# Band gaps across crystals of space group Imm2

The table lists band gaps for 19 crystals of space group Imm2, calculated with HSEsol in VASP 6.6.1. Before this step, each structure was relaxed with r2SCAN. Mean atomic mass follows directly from composition and needs no calculation.

| crystal | mean atomic mass (u) | band gap (eV) |
|---|---|---|
| GeBi2Te2S2 | 115.70 | 0.0 |
| SrSn2PbSe6 | 100.61 | 0.3 |
| In3SbAsP | 95.35 | 0.3 |
| GaIn2SbAs2 | 95.16 | 0.4 |
| AlIn2Sb2As | 95.84 | 0.6 |
| In5As3P2 | 86.08 | 0.6 |
| GaIn2SbP2 | 80.51 | 1.0 |
| LaSc3Se6 | 74.76 | 1.4 |
| B3SbAs2 | 50.67 | 1.4 |
| Al3Ga2Sb5 | 82.92 | 1.4 |
| Zn3Te2Se | 88.39 | 1.9 |
| Mg2Cd3O5 | 46.58 | 2.0 |
| AlGa2As2P | 57.87 | 2.0 |
| TiFePbBiO6 | 61.59 | 2.5 |
| Mg2Zn2CdO5 | 37.18 | 2.7 |
| MgZn2S3 | 41.87 | 3.6 |
| ScAl2GaO6 | 26.46 | 4.4 |
| LaSc3O6 | 36.98 | 5.2 |
| TiSiO4 | 23.32 | 5.6 |

The table shows mean atomic mass falling as band gap rises. Crystals with a larger band gap mostly have a lower mean atomic mass. Zn3Te2Se and GaIn2SbP2 go against this tendency. Zn3Te2Se has the larger band gap (1.9 eV against 1.0 eV), yet its mean atomic mass is higher: 88.39 u against 80.51 u. The 6 crystals that contain oxygen have a mean band gap of 3.7 eV. The others average 1.1 eV. The largest band gap in the table belongs to TiSiO4 (5.6 eV), the smallest to GeBi2Te2S2 (0.0 eV).